The table lists the band gaps of 7 crystals that contain calcium, calculated with PW91 in SIESTA. The structures were relaxed beforehand with PBE. Unlike the other columns, the mean atomic mass follows directly from the formula.

| crystal | mean atomic mass (u) | band gap (eV) |
|---|---|---|
| CaZn2As2 (P-3m1) | 64.14 | 0.5 |
| BaCaF4 (R-3m) | 42.23 | 6.4 |
| BaCaZr2O6 (P4/mmm) | 45.59 | 3.1 |
| BaSrCa2Ti4O12 (I4/mmm) | 34.43 | 1.8 |
| SrCaTeS (R3m) | 71.84 | 1.7 |
| Ba2CaIrO6 (Fm-3m) | 60.30 | 0.0 |
| Ca2NbRuO6 (P4/mmm) | 37.01 | 0.0 |

The 4 crystals that contain barium have a mean band gap of 2.8 eV, the others one of 0.7 eV. Knowing the band gap of a crystal in this table says little about its mean atomic mass. The band gaps here come from PW91, which usually underestimates them relative to measurement.